**Point defects in crystals that contain sodium: maximum atomic spin moment and gap between filled and empty levels**

The following table gives maximum atomic spin moment and gap between filled and empty levels for each of 6 point defects in crystals that contain sodium, as calculated at the TPSS level in VASP 6.6.1. The crystal structures used here had been relaxed beforehand with r2SCAN.

| crystal | crystal structure | defect | max. spin moment of an atom (μB) | gap between filled and empty levels (eV) |
|---|---|---|---|---|
| Na2SeO4 | Fddd | Se vacancy, cell of 27 atoms | 1.2 | 2.1 |
| Na2MoO4 | spinel | Mo vacancy, cell of 27 atoms | 1.2 | 2.0 |
| Na3BN2 | P2_1/c | B interstitial, cell of 25 atoms | 0.2 | 0.7 |
| Na2MgSe2 | Ibam | As-doped, cell of 30 atoms | 0.3 | 0.4 |
| NaHF2 | I4/mcm | Na vacancy, cell of 31 atoms | 0.1 | 0.0 |
| Na3Bi | Fm-3m | Bi vacancy, cell of 31 atoms | 0.0 | 0.0 |

The gap between filled and empty levels and the maximum atomic spin moment tend to rise together: a larger gap between filled and empty levels usually comes with a larger maximum atomic spin moment. An exception is found in the B interstitial in Na3BN2 and As-doped Na2MgSe2. The gap between filled and empty levels is 0.7 eV for the B interstitial in Na3BN2 and 0.4 eV for As-doped Na2MgSe2, so the B interstitial in Na3BN2 has the larger gap between filled and empty levels, while its maximum atomic spin moment, 0.2 μB, is smaller than that of As-doped Na2MgSe2, 0.3 μB.